For 12 films with (100) faces that contain selenium, the ionisation energy, minimum direct gap and mean nearest-neighbour distance were calculated with PBE, using the unnamed code, and are given below.

| crystal | crystal structure | film | ionisation energy (eV) | minimum direct gap (eV) | mean nearest-neighbour distance (Å) |
|---|---|---|---|---|---|
| Pb6Te2SeS3(100) | C2/m | 13.2 Å | 4.7 | 1.0 | 2.89 |
| Pb7SeS6(100) | C2/m | 8.6 Å | 4.7 | 0.8 | 2.75 |
| BiSbSe3(100) | Pnma | 11.6 Å | 5.3 | 1.1 | 2.72 |
| NaLuSeS(100) | I4_1md | 11.2 Å | 5.1 | 2.3 | 2.71 |
| HgCdSe2(100) | Pmn2_1 | 11.0 Å | 5.6 | 0.9 | 2.65 |
| La4Se3N2(100) | Pnnm | 14.4 Å | 3.2 | 0.5 | 2.55 |
| Mg5TeSe3S(100) | Imm2 | 4.3 Å | 5.7 | 2.5 | 2.49 |
| ZnCd2Se2S(100) | I-4m2 | 8.4 Å | 5.7 | 1.5 | 2.48 |
| Cu2GeSe3(100) | Imm2 | 4.0 Å | 4.8 | 0.6 | 2.35 |
| Li3PSe2S2(100) | P-42_1m | 12.3 Å | 5.9 | 1.9 | 2.27 |
| Sc4Se2SO3(100) | C2 | 4.4 Å | 5.4 | 1.8 | 2.17 |
| Sr3Ca3Ti6Se4O14(100) | – | 8 Å, Se at the surface | 6.7 | 0.9 | 2.10 |

The mean nearest-neighbour distance ranged from 2.10 Å for Sr3Ca3Ti6Se4O14(100) to 2.89 Å for Pb6Te2SeS3(100). Where the ionisation energy was higher, the mean nearest-neighbour distance was usually smaller. HgCdSe2(100) and Cu2GeSe3(100) went against this. With an ionisation energy of 5.6 eV, HgCdSe2(100) exceeded Cu2GeSe3(100), at 4.8 eV, yet the mean nearest-neighbour distance of HgCdSe2(100) was 2.65 Å and thus larger than the 2.35 Å of Cu2GeSe3(100).